Effective hole mass and band gap of crystals of space group Cm, calculated values

The following table gives the effective hole mass and band gap for 8 crystals of space group Cm. These values come from vdW-DF2 calculations carried out in SIESTA. Prior to these calculations, the structures were relaxed with PBE+D3(BJ). Unlike the other columns, the mean atomic mass is derived from the formula rather than calculated.

```
crystal	hole mass (mₑ)	mean atomic mass (u)	band gap (eV)
W4TeS7	0.75	90.62	0.92
In3Se2S	0.12	89.08	0.37
GaInSe2	0.12	85.62	0.37
Sn4Se5S3	0.72	80.49	0.61
W4MoS10	0.63	76.79	0.88
GaInSeS	0.21	73.89	0.69
MoSeS	0.87	68.99	0.70
WMo2S6	0.75	63.12	0.83
```

- Separating the 5 crystals that contain selenium from the rest gives a mean band gap of 0.55 eV for this group and 0.88 eV for the remainder.
- Crystals with a larger effective hole mass tend to have a larger band gap as well.
- MoSeS departs from this trend. Its effective hole mass is larger than that of W4MoS10 (0.87 mₑ against 0.63 mₑ), yet its band gap is smaller (0.70 eV against 0.88 eV).